### Degree of spin polarisation near the Fermi level, net spin moment per atom, mean nearest-neighbour distance and density of crystals that contain copper

For 8 crystals that contain copper, the table gives degree of spin polarisation near the Fermi level, net spin moment per atom, mean nearest-neighbour distance and density as calculated with PBE in VASP.

| crystal | structure | degree of spin polarisation (%) | net moment per atom (μB) | mean nearest-neighbour distance (Å) | density (g/cm³) |
|---|---|---|---|---|---|
| CoCu2Pt | P2/m | 56.60 | 0.5 | 2.6053 | 12.3 |
| InCoCu | P6_3/mmc | 39.04 | 0.4 | 2.5717 | 8.9 |
| AlNi6Cu | P4/mmm | 46.19 | 0.3 | 2.5117 | 8.2 |
| Co2Cu2SbAs | P4mm | 18.16 | 0.1 | 2.4780 | 8.4 |
| Co3Ni3Cu2 | R-3m | 76.03 | 0.8 | 2.4339 | 8.9 |
| LaSmCuO4 | I4mm | 87.60 | 0.7 | 2.1919 | 7.1 |
| Eu2CuO4 | I4/mmm | 91.31 | 1.7 | 2.1629 | 7.7 |
| BaCu2GeO4 | P-3m1 | 52.09 | 0.1 | 1.9388 | 4.8 |

As a rule, where the degree of spin polarisation near the Fermi level is higher, the net spin moment per atom is larger too. BaCu2GeO4 and InCoCu run against this: BaCu2GeO4 has the higher degree of spin polarisation near the Fermi level (52.09 % against 39.04 %), yet its net spin moment per atom is smaller (0.1 μB against 0.4 μB).